Density of states near the Fermi level, maximum atomic spin moment and degree of spin polarisation near the Fermi level in crystals of space group P4mm, calculated values

Calculated data: density of states near the Fermi level, maximum atomic spin moment and degree of spin polarisation near the Fermi level of 8 crystals of space group P4mm. Method: optB88-vdW. Program: SIESTA 5.4.2. Before these calculations, all structures had been relaxed with PBEsol. The mean atomic mass is not a calculated result. It follows from the formula.

```
crystal     DOS within 0.2 eV of the Fermi level (states/eV per atom)  mean atomic mass (u)  max. spin moment of an atom (μB)  degree of spin polarisation (%)
Al2CoNi3                                                         1.01                  48.2                               0.5                            33.45
MnFeCo3Ni3                                                       1.25                  58.0                               2.6                             2.13
MnFeNiPd                                                         0.72                  69.0                               3.6                            53.55
MnFeCo3Pd3                                                       0.98                  75.9                               3.2                            35.53
Fe3CoNiPt                                                        1.03                  80.0                               2.9                            69.36
Fe3NiPdPt                                                        1.02                  88.0                               3.0                            71.54
CdCoIrSi                                                         0.53                  97.9                               0.1                             3.48
MnFeCo3Pt3                                                       1.15                 109.1                               2.9                             4.66
```

Sorting by density of states near the Fermi level does not put the degree of spin polarisation near the Fermi level in any clear order. The density of states near the Fermi level of MnFeCo3Ni3 is 1.25 states/eV per atom, the highest here. The density of states near the Fermi level of CdCoIrSi is 0.53 states/eV per atom, the lowest here. The density of states near the Fermi level is almost equal for Al2CoNi3 (1.01 states/eV per atom) and Fe3CoNiPt (1.03 states/eV per atom). The degree of spin polarisation near the Fermi level is not: 33.45 % against 69.36 %.